### Point defects in crystals that contain boron: gap between filled and empty levels, maximum shift of a host atom and outward shift of the neighbours

VASP was used with PBEsol to calculate gap between filled and empty levels, maximum shift of a host atom and outward shift of the neighbours. The calculations cover 6 point defects in crystals that contain boron. The table below gives the results.

```
crystal	crystal structure	defect	gap between filled and empty levels (eV)	max. shift of a host atom (Å)	mean outward shift of neighbours (Å)
In2BSbAs2	Imm2	B-on-Sb antisite, cell of 30 atoms	0.0	0.8	-0.52
B5SbAs4	R3m	B vacancy (site 3 of 5), cell of 29 atoms	0.0	0.1	-0.05
B2SbAs	R3m	As vacancy, cell of 27 atoms	0.0	0.3	0.19
K3Na3B2S6	P-1	B-on-S antisite (site 1 of 3), cell of 28 atoms	0.6	0.9	0.22
Al2InBP4	Cm	Al-on-B antisite, cell of 32 atoms	0.5	0.3	0.25
B3Sb2P	P3m1	P-on-B antisite (next to 3 P and 1 Sb), +1% biaxial strain in the (0001) plane, cell of 54 atoms	0.3	0.3	0.27
```

Consider the 3 crystals that contain arsenic. Their gap between filled and empty levels averages 0.0 eV. The remaining crystals average 0.5 eV. The gap between filled and empty levels and the outward shift of the neighbours mostly rise together. Where the gap between filled and empty levels is larger, the outward shift of the neighbours is usually larger too. The B-on-S antisite in K3Na3B2S6 and the P-on-B antisite in B3Sb2P are an example of an exception. Although the gap between filled and empty levels of the B-on-S antisite in K3Na3B2S6 is larger, at 0.6 eV against 0.3 eV, its outward shift of the neighbours is smaller, at 0.22 Å against 0.27 Å.